Calculations with PBEsol in the unnamed plane-wave code provide the degree of spin polarisation near the Fermi level and mean nearest-neighbour distance of the 6 crystals of space group I4/mmm gathered in the table below. The column of mean atomic masses is derived from the formulae and does not depend on the calculations.

| crystal | mean atomic mass (u) | degree of spin polarisation (%) | mean nearest-neighbour distance (Å) |
|---|---|---|---|
| Hf2Cr3N5 | 58.3 | 36.7 | 2.03 |
| Sr2RhO4 | 48.9 | 28.0 | 2.10 |
| Ba2Mn3As2O2 | 69.0 | 30.6 | 2.31 |
| CoCu2 | 62.0 | 61.2 | 2.45 |
| Fe2CoNi2 | 57.6 | 34.9 | 2.47 |
| Ba2Fe2Se2Cl2O | 70.1 | 69.3 | 2.64 |

A tendency can be seen between the two properties, in that a higher degree of spin polarisation near the Fermi level usually comes with a higher mean atomic mass. A departure from this tendency is seen for Hf2Cr3N5 and Ba2Mn3As2O2. Of the two, Hf2Cr3N5 has the higher degree of spin polarisation near the Fermi level, 36.7 % compared with 30.6 %, whereas its mean atomic mass, 58.3 u, is lower than the 69.0 u of Ba2Mn3As2O2. The highest degree of spin polarisation near the Fermi level in the table belongs to Ba2Fe2Se2Cl2O and the lowest to Sr2RhO4, the two values being 69.3 % and 28.0 %.